### Crystals that contain lead and their calculated band gaps

Calculations with LDA in FLEUR MaX-R8.1 have given us the band gaps of 11 crystals that contain lead, which are set out in the table below. The structures used here were relaxed beforehand with r2SCAN. The mean atomic mass in the table is not a result of the calculations but follows directly from the formula.

| crystal | structure | mean atomic mass (u) | band gap (eV) |
|---|---|---|---|
| TiSnPb2O6 | Fm-3m | 67.7 | 2.58 |
| Mg2PbTe2Se | Imm2 | 98.3 | 1.25 |
| KPbCl3 | cubic perovskite | 70.5 | 1.87 |
| CdPb2TeSe2 | Immm | 135.4 | 0.00 |
| CsPbCl3 | cubic perovskite | 89.3 | 1.88 |
| SnPbSe2 | P4/mmm | 121.0 | 0.00 |
| HgPbSeS | P4/mmm | 129.7 | 0.00 |
| CaPb3 | Cu3Au type | 165.4 | 0.00 |
| Pb3TeSe2 | C2/c | 151.2 | 0.39 |
| Sn2Pb2TeSe3 | P4/mmm | 127.0 | 0.00 |
| PbSe | rock salt | 143.1 | 0.27 |

Taking the mean band gap separately, we obtain 0.27 eV for the 7 crystals that contain selenium and 1.58 eV for all others. As the band gap becomes larger, the mean atomic mass generally becomes lower, though a few crystals may depart from this pattern. This tendency does not hold everywhere. Pb3TeSe2 has a larger band gap than SnPbSe2 (0.39 eV against 0.00 eV), yet its mean atomic mass of 151.2 u is higher than the 121.0 u of SnPbSe2. The comparison of PbSe with Sn2Pb2TeSe3 also runs against the trend, since PbSe reaches a larger band gap (0.27 eV versus 0.00 eV) but its mean atomic mass (143.1 u) is higher than that of Sn2Pb2TeSe3 (127.0 u).

It should be kept in mind that these calculations say nothing about whether every crystal listed can be synthesised, and some are known only from theory.